This table holds calculated effective electron mass and band gap for 16 crystals that contain barium. The method is PBE, and the program is GPAW.

```
crystal              electron mass (mₑ)  band gap (eV)
BaSnO2 (R3m)                       1.12          1.793
BaZr2TiPb2O9 (P3m1)                1.00          2.604
Ba3HfTi2O9 (P4mm)                  0.68          1.776
Ba2Ti2SO5 (Pmm2)                   0.59          1.316
BaO2 (I4/mmm)                      0.57          2.249
BaTiH2S2 (Pmm2)                    0.54          0.676
BaSr3O4 (Pm-3m)                    0.52          2.571
Ba3CaMg2B3O9F3 (R3)                0.51          3.986
BaZrAg2Te4 (Cmm2)                  0.51          1.288
Ba3Zr2HfO9 (P-3m1)                 0.50          3.260
Ba2MgF6 (P-3m1)                    0.50          5.179
BaSrHf2O6 (Cmmm)                   0.49          3.581
BaLi2SnSe4 (I-42m)                 0.47          1.613
BaCaCl2F2 (Imma)                   0.45          5.528
BaPbSeS (R3m)                      0.26          1.669
BaSn2PbO6 (Pmm2)                   0.22          0.660
```

The effective electron mass is largest for BaSnO2, at 1.12 mₑ, and smallest for BaSn2PbO6, at 0.22 mₑ. Sorting by effective electron mass leaves the band gap without a clear pattern.